Density of states near the Fermi level and defect formation energy for ruthenium vacancies in crystals that contain ruthenium

For 16 ruthenium vacancies in crystals that contain ruthenium, I calculated the density of states near the Fermi level and defect formation energy with PBE, using VASP 6.6.1. The values are collected below.

```
crystal    crystal structure                                                                                defect  DOS within 0.4 eV of the Fermi level (states/eV per atom)  defect formation energy (eV)
Pt3Ru5                  Pmm2                                            Ru vacancy (site 1 of 5), cell of 31 atoms                                                      1.205                         1.738
Ru                       fcc                                                          Ru vacancy, cell of 26 atoms                                                      1.122                         2.483
PtRu5                  P-6m2  Ru vacancy (site 1 of 3), +1.5% biaxial strain in the (0001) plane, cell of 23 atoms                                                      1.081                         2.253
ScRu2               P6_3/mmc                                            Ru vacancy (site 2 of 2), cell of 35 atoms                                                      1.064                         2.497
AlGa5Ru6                Pmmm                                           Ru vacancy (next to 8 Ga), cell of 23 atoms                                                      0.750                         0.438
Ru5Si3                  Pbam                                  Ru vacancy (next to 8 Ru and 6 Si), cell of 31 atoms                                                      0.737                         1.252
NbRu3O8                 Cmmm                                            Ru vacancy (site 2 of 2), cell of 23 atoms                                                      0.661                         2.408
TaRuN                 P4/nmm                                                          Ru vacancy, cell of 23 atoms                                                      0.585                         0.505
RuWN2                   P3m1                                                          Ru vacancy, cell of 35 atoms                                                      0.553                         1.207
TiRuO4               P-42_1m                                                          Ru vacancy, cell of 23 atoms                                                      0.523                         3.969
ZrNiRuSi2              I-4m2                                                          Ru vacancy, cell of 24 atoms                                                      0.495                         1.310
Al4CuRu               P4/mmm                                                          Ru vacancy, cell of 23 atoms                                                      0.422                         2.578
ZrRu               CsCl type                                                          Ru vacancy, cell of 31 atoms                                                      0.421                         0.633
MgRuSn4               I4/mcm                                                          Ru vacancy, cell of 23 atoms                                                      0.373                         1.995
ScRuP                  P-62m                                                          Ru vacancy, cell of 26 atoms                                                      0.359                         1.246
NbAlRu2              Heusler                                                          Ru vacancy, cell of 31 atoms                                                      0.281                         2.532
```

Within this table, knowing the defect formation energy of a crystal tells one little about its density of states near the Fermi level.